Given below are distance to the site's neighbours and change in volume per atom of 15 point defects in crystals that contain zirconium, as calculated with PBE using VASP 6.6.1.

\begin{tabular}{lrrrr}
\hline
crystal & crystal structure & defect & mean distance to neighbours (Å) & change in volume (\%) \\
\hline
ZrHf2Ti2N5 & I4/mmm & 4\% O & 2.3148 & 0.10 \\
ScZr3N4 & Pm-3m & O-doped, cell of 32 atoms & 2.3531 & 0.07 \\
Li2ZrTeO6 & R3 & Mn-doped, cell of 40 atoms & 2.0541 & 2.53 \\
ZrRuP & P-62m & 16.7\% As & 2.7034 & 1.33 \\
ZrTa4C5 & R-3m & Mn-doped, cell of 40 atoms & 2.2390 & -1.27 \\
ZrO2 & Ccce & 25\% F, +1.5\% biaxial strain in the (110) plane & 2.2501 & 1.20 \\
Zr5AgSb3 & P6\_3/mcm & 10\% Hf & 3.2424 & -0.25 \\
ZrNbCN & P4/mmm & 12.5\% V & 2.1953 & -1.91 \\
ZrHf3O8 & I-42m & Y-doped, cell of 48 atoms & 2.2528 & 1.13 \\
Zr4NbN5 & C2/m & 10\% O & 2.3803 & 0.37 \\
Zr3C2 & R3m & 25\% Si & 2.8767 & 7.08 \\
ZrHfSi2O8 & I-4m2 & 12.5\% N & 1.7268 & 1.90 \\
ZrHfO4 & Cmmm & Sc-doped, cell of 24 atoms & 2.1364 & 0.43 \\
ZrHfAs2 & P-6m2 & 6.25\% Sb & 2.8284 & 1.53 \\
ZrTaAlC & P-3m1 & 12.5\% Pb & 3.1215 & 1.13 \\
\hline
\end{tabular}

The distance to the site's neighbours ranges from 1.7268 Å for ZrHfSi2O8 with 12.5% N to 3.2424 Å for Zr5AgSb3 with 10% Hf. No consistent trend links the distance to the site's neighbours to the change in volume per atom across these crystals.

Similar distance to the site's neighbours does not imply similar change in volume per atom, as shown by Zr3C2 with 25% Si (2.8767 Å, 7.08 %) and ZrHfAs2 with 6.25% Sb (2.8284 Å, 1.53 %). A mean distance to the site's neighbours of 2.0840 Å is found for the 5 crystals that contain oxygen, against 2.6255 Å for the rest.